## Crystals that contain indium: formation energy and product of resistivity and mean free path

Calculated here with PBE in VASP: formation energy and product of resistivity and mean free path of 7 crystals that contain indium, one row per crystal.

<table>
<tr><th>crystal</th><th>structure</th><th>formation energy (eV/atom)</th><th>resistivity × mean free path (×10⁻¹⁶ Ω m²)</th></tr>
<tr><td>In3Cu</td><td>P4/mmm</td><td>0.07</td><td>8.8</td></tr>
<tr><td>In2Ni3Au</td><td>P-3m1</td><td>-0.11</td><td>9.1</td></tr>
<tr><td>InCuAuSn</td><td>P3m1</td><td>-0.13</td><td>10.3</td></tr>
<tr><td>InNiAuSn</td><td>P3m1</td><td>-0.21</td><td>9.4</td></tr>
<tr><td>In3Pd2</td><td>P-3m1</td><td>-0.46</td><td>15.2</td></tr>
<tr><td>TaInSe2</td><td>P-6m2</td><td>-0.64</td><td>22.6</td></tr>
<tr><td>TaInS2</td><td>P-6m2</td><td>-0.87</td><td>21.5</td></tr>
</table>

There is a general tendency for a larger product of resistivity and mean free path to come with a lower formation energy. An exception is InCuAuSn against InNiAuSn. Its product of resistivity and mean free path is larger (10.3 ×10⁻¹⁶ Ω m² against 9.4 ×10⁻¹⁶ Ω m²), yet its formation energy is higher (-0.13 eV/atom against -0.21 eV/atom). The largest product of resistivity and mean free path in the table belongs to TaInSe2 (22.6 ×10⁻¹⁶ Ω m²), the smallest product of resistivity and mean free path to In3Cu (8.8 ×10⁻¹⁶ Ω m²). Averaged over the 3 crystals that contain gold, the product of resistivity and mean free path is 9.6 ×10⁻¹⁶ Ω m². The remaining crystals average 17.0 ×10⁻¹⁶ Ω m².